### Electron affinity, minimum direct gap and surface energy in films that contain antimony

We calculated the electron affinity, minimum direct gap and surface energy of 10 films that contain antimony. The method was r2SCAN. The program was VASP 6.6.1. The results are collected in the table below.

| crystal | crystal structure | film | electron affinity (eV) | minimum direct gap (eV) | surface energy (J/m²) |
|---|---|---|---|---|---|
| Sb2O3(001) | Pccn | 5.4 Å | 5.258 | 0.8 | 0.720 |
| Ga4Sb3As(010) | Cm | 6.4 Å | 4.626 | 0.6 | 0.595 |
| Ga3Sb2P(010) | Imm2 | 12.5 Å | 4.231 | 0.7 | 0.560 |
| Li9Bi2Sb(001) | Immm | 14.0 Å | 2.790 | 1.3 | 0.554 |
| AlIn2Sb3(010) | Imm2 | 6.8 Å | 4.412 | 1.0 | 0.505 |
| AlGa2In2Sb5(11-20) | R3m | 4.5 Å | 3.743 | 1.6 | 0.409 |
| GaInSb2(100) | Pmn2_1 | 4.5 Å | 3.802 | 1.5 | 0.401 |
| ZnSb(001) | Pbca | 8.1 Å | 4.029 | 0.9 | 0.354 |
| Na3Sb(0001) | P6_3/mmc | 14.3 Å | 1.857 | 1.0 | 0.299 |
| RbSbF6(11-20) | R-3 | 7.7 Å | 3.937 | 6.3 | 0.133 |

Let us start with the minimum direct gap. RbSbF6(11-20) has the largest minimum direct gap in the table, at 6.3 eV. Ga4Sb3As(010) has the smallest, at 0.6 eV. The surface energy and the minimum direct gap tend to move in opposite directions. Where the surface energy is higher, the minimum direct gap is usually smaller. A few crystals may not follow this. Not every crystal follows this trend. Compare Li9Bi2Sb(001) with ZnSb(001). Li9Bi2Sb(001) has the higher surface energy of the two, 0.554 J/m² against 0.354 J/m². Yet its minimum direct gap is larger, 1.3 eV against 0.9 eV.